The mean nearest-neighbour distance and surface energy of 13 films with (001) faces follow. They were calculated with MACE, using MACE-MPA-0.

| crystal | crystal structure | film | mean nearest-neighbour distance (Å) | surface energy (J/m²) |
|---|---|---|---|---|
| TiSi(001) | Pnma | 9.9 Å | 2.46 | 2.359 |
| CsBr(001) | rock salt | 7.2 Å | 3.67 | 0.095 |
| CoRu(001) | P2/m | 12.7 Å | 2.51 | 2.133 |
| TaC(001) | rock salt | 8.9 Å | 2.16 | 1.933 |
| WSi2(001) | I4/mmm | 7.9 Å | 2.55 | 2.300 |
| TaAlO4(001) | C2/m | 6.1 Å | 1.87 | 0.738 |
| WMo(001) | Imma | 8.9 Å | 2.70 | 3.045 |
| Ti3O5(001) | Cmcm | 5.0 Å | 1.85 | 0.982 |
| CoTe2(001) | Pnnm | 7.8 Å | 2.45 | 0.592 |
| HfN(001) | rock salt | 13.5 Å | 2.22 | 1.385 |
| LuScO3(001) | C2/m | 17.6 Å | 2.12 | 0.855 |
| HfO2(001) | P4_2/mnm | 8.0 Å | 2.01 | 2.036 |
| Au(001) | I4/mmm | 8.6 Å | 2.82 | 1.070 |

The mean nearest-neighbour distance does not predict the surface energy here. No clear tendency is visible. The mean nearest-neighbour distance is largest for CsBr(001), 3.67 Å, and smallest for Ti3O5(001), 1.85 Å.